### Table of work function and mean nearest-neighbour distance for films with (001) faces that contain molybdenum

The work function and mean nearest-neighbour distance of 20 films with (001) faces that contain molybdenum follow. They were calculated with VASP, using r2SCAN.

```
crystal         crystal structure                     film  work function (eV)  mean nearest-neighbour distance (Å)
Pt2Mo(001)                   Immm                   16.5 Å               5.477                               2.7143
Au2Pt4Mo3(001)                  –  12 Å, Au at the surface               5.227                               2.7318
Co2MoB4(001)                 Immm                    6.2 Å               5.112                               1.9284
MoO2(001)                   Fd-3m                    4.1 Å               5.041                               1.9482
IrMo(001)                    Pmma                   19.2 Å               4.987                               2.7062
ReW3Mo2(001)                    –  13 Å, Re at the surface               4.939                               2.6662
NiRuMo(001)                  C2/m                   12.0 Å               4.818                               2.5176
WMo(001)                     Imma                    8.9 Å               4.761                               2.6679
AlMoB(001)                   Cmcm                    7.7 Å               4.397                               2.1468
WMo2Si6(001)                 C222                    6.6 Å               4.237                               2.5177
MoB(001)                     Cmcm                    7.7 Å               4.210                               2.0384
W2MoSi6(001)                 C222                    6.6 Å               4.162                               2.5123
W3Mo2Si10(001)               Fmmm                   11.3 Å               4.149                               2.5394
HfMo2Si6(001)                C222                    6.5 Å               4.137                               2.5223
CrMoSi2(001)                 P2_1                   14.1 Å               3.986                               2.3800
Nb2MoSi6(001)                C222                   13.1 Å               3.872                               2.5480
Ta2Mo5(001)                I4/mmm                   11.1 Å               3.868                               2.7119
Mo(001)                       bcc                   11.0 Å               3.825                               2.6703
W3Mo2(001)                   C2/m                    5.0 Å               3.801                               2.5958
Ba2MoO4(001)               I4/mmm                    6.7 Å               1.454                               2.2534
```

Of all entries, Au2Pt4Mo3(001) has the largest mean nearest-neighbour distance: 2.7318 Å. At the other end is Co2MoB4(001), with 1.9284 Å. In this table the work function and the mean nearest-neighbour distance show no clear relation. A close work function does not imply a close mean nearest-neighbour distance. For MoB(001) the values are 4.210 eV and 2.0384 Å. For HfMo2Si6(001) they are 4.137 eV and 2.5223 Å.